A table of crystals that contain cobalt and their Young's modulus, density and transverse speed of sound

We calculated the Young's modulus, density and transverse speed of sound of 6 crystals that contain cobalt. The method was PBEsol, and the program was Quantum ESPRESSO 7.5. The results fill the table below.

```
crystal,structure,Young's modulus (GPa),density (g/cm³),transverse speed of sound (km/s)
CoSi,P2_13,325.0,6.9,4.31
NaLi2Co3O6,C2/m,227.4,5.1,4.23
NbCoSb,half-Heusler,177.6,8.8,2.75
AlGaCo2,Heusler,252.3,7.9,3.52
ZrCoSb,half-Heusler,217.2,8.3,3.22
ScZrCo4Si4,Cmmm,273.6,6.1,4.22
```

At the top for density stands NbCoSb, with 8.8 g/cm³. At the bottom stands NaLi2Co3O6, with 5.1 g/cm³. The density and the transverse speed of sound tend to move in opposite directions. Where the density is higher, the transverse speed of sound is usually lower. Not every crystal fits. CoSi has a higher density than NaLi2Co3O6, 6.9 g/cm³ against 5.1 g/cm³. Yet its transverse speed of sound is higher, 4.31 km/s against 4.23 km/s.